## Crystals that contain chlorine compared by minimum direct gaps

The following table collects calculated minimum direct gaps for 8 crystals that contain chlorine. We obtain them with G0W0@PBE in VASP 6.6.1. PBE provides the relaxed crystal structures that these calculations start from. Unlike the other columns, the mean atomic mass comes from the formula alone, not from the calculations.

```json
[
  {"crystal": "RbClO4 (F-43m)", "mean atomic mass (u)": 30.82, "minimum direct gap (eV)": 8.4},
  {"crystal": "KNaCl2 (R-3m)", "mean atomic mass (u)": 33.25, "minimum direct gap (eV)": 7.8},
  {"crystal": "YClO (P4/nmm)", "mean atomic mass (u)": 46.79, "minimum direct gap (eV)": 6.8},
  {"crystal": "CsMgCl3 (P6_3/mmc)", "mean atomic mass (u)": 52.71, "minimum direct gap (eV)": 7.7},
  {"crystal": "Cs2LiInCl6 (Fm-3m)", "mean atomic mass (u)": 60.03, "minimum direct gap (eV)": 5.1},
  {"crystal": "RbCl (rock salt)", "mean atomic mass (u)": 60.46, "minimum direct gap (eV)": 7.7},
  {"crystal": "Cs2BrCl (R-3m)", "mean atomic mass (u)": 95.29, "minimum direct gap (eV)": 7.0},
  {"crystal": "CsAu3AsCl (P3m1)", "mean atomic mass (u)": 139.03, "minimum direct gap (eV)": 1.2}
]
```

In most cases, a crystal with a larger minimum direct gap shows a lower mean atomic mass. RbCl runs against this tendency: its minimum direct gap is larger than that of YClO (7.7 eV against 6.8 eV), yet its mean atomic mass is higher (60.46 u against 46.79 u). Compare Cs2BrCl with Cs2LiInCl6 as well. Here the larger minimum direct gap belongs to Cs2BrCl (7.0 eV, while Cs2LiInCl6 has 5.1 eV), and still Cs2BrCl shows a higher mean atomic mass, namely 95.29 u against 60.03 u. The 4 crystals that contain caesium have a mean minimum direct gap of 5.2 eV, the others a mean of 7.7 eV.